### Computed maximum shift of a host atom and maximum gap near the Fermi level for lithium interstitials

For 12 lithium interstitials I ran rev-vdW-DF2 calculations in VASP to get the maximum shift of a host atom and maximum gap near the Fermi level. The values are in the table.

```json
[
  {"crystal": "Mo2Te3Se", "crystal structure": "P3m1", "defect": "Li interstitial, cell of 25 atoms", "max. shift of a host atom (Å)": 0.282, "max. gap near the Fermi level (eV)": 0.54},
  {"crystal": "WMoTe3Se", "crystal structure": "P3m1", "defect": "Li interstitial, cell of 25 atoms", "max. shift of a host atom (Å)": 0.096, "max. gap near the Fermi level (eV)": 0.68},
  {"crystal": "WMoTe4", "crystal structure": "P-6m2", "defect": "Li interstitial, cell of 25 atoms", "max. shift of a host atom (Å)": 0.139, "max. gap near the Fermi level (eV)": 0.61},
  {"crystal": "GeSb2Te3Se", "crystal structure": "R3m", "defect": "Li interstitial, cell of 29 atoms", "max. shift of a host atom (Å)": 0.153, "max. gap near the Fermi level (eV)": 0.32},
  {"crystal": "InSe", "crystal structure": "P6_3/mmc", "defect": "Li interstitial, cell of 33 atoms", "max. shift of a host atom (Å)": 0.098, "max. gap near the Fermi level (eV)": 0.21},
  {"crystal": "WMoTe2S2", "crystal structure": "P3m1", "defect": "Li interstitial, cell of 25 atoms", "max. shift of a host atom (Å)": 0.081, "max. gap near the Fermi level (eV)": 0.37},
  {"crystal": "BN", "crystal structure": "Fmm2", "defect": "Li interstitial, cell of 25 atoms", "max. shift of a host atom (Å)": 0.255, "max. gap near the Fermi level (eV)": 3.15},
  {"crystal": "Al2CdSnO6", "crystal structure": "P-3m1", "defect": "Li interstitial, cell of 31 atoms", "max. shift of a host atom (Å)": 2.233, "max. gap near the Fermi level (eV)": 0.60},
  {"crystal": "WMoTeSe3", "crystal structure": "P3m1", "defect": "Li interstitial, cell of 25 atoms", "max. shift of a host atom (Å)": 0.105, "max. gap near the Fermi level (eV)": 0.56},
  {"crystal": "WMoTe2Se2", "crystal structure": "P-6m2", "defect": "Li interstitial, cell of 25 atoms", "max. shift of a host atom (Å)": 0.104, "max. gap near the Fermi level (eV)": 0.71},
  {"crystal": "WTe2", "crystal structure": "P6_3/mmc", "defect": "Li interstitial, cell of 25 atoms", "max. shift of a host atom (Å)": 0.157, "max. gap near the Fermi level (eV)": 0.59},
  {"crystal": "WSe2", "crystal structure": "P6_3/mmc", "defect": "Li interstitial, cell of 25 atoms", "max. shift of a host atom (Å)": 0.095, "max. gap near the Fermi level (eV)": 0.86}
]
```

I get the smallest maximum shift of a host atom for the Li interstitial in WMoTe2S2 (0.081 Å) and the largest maximum shift of a host atom for the Li interstitial in Al2CdSnO6 (2.233 Å). The maximum gap near the Fermi level does not follow the maximum shift of a host atom in any obvious way here. The 8 crystals that contain tellurium have a mean maximum shift of a host atom of 0.140 Å, the others one of 0.670 Å.